## Calculated Young's modulus, density and elastic constant C44 of crystals with the rock-salt structure

This table holds calculated Young's modulus, density and elastic constant C44 for 11 crystals with the rock-salt structure. The method was PET-MAD-S 1.6, run in UPET.

| crystal | Young's modulus (GPa) | density (g/cm³) | C44 (GPa) |
|---|---|---|---|
| TlCl | 15.7 | 5.970 | 2 |
| GaSb | 59.2 | 6.727 | 10 |
| TiGe | 115.4 | 5.847 | 16 |
| NaH | 46.7 | 1.456 | 23 |
| LiCl | 56.6 | 2.098 | 25 |
| GaSe | 69.9 | 6.065 | 27 |
| SnAs | 92.2 | 6.726 | 28 |
| ZrAs | 140.2 | 6.758 | 31 |
| WC | 334.1 | 15.723 | 65 |
| ZnO | 198.6 | 6.976 | 96 |
| SnC | 269.9 | 8.127 | 137 |

WC has the highest density in the table, at 15.723 g/cm³. NaH has the lowest, at 1.456 g/cm³. In most pairs of crystals, the one with the higher Young's modulus also has the higher density. TiGe and GaSb break the tendency. With 115.4 GPa, the Young's modulus of TiGe is higher than the 59.2 GPa of GaSb. Its density, 5.847 g/cm³, is lower than the 6.727 g/cm³ of GaSb.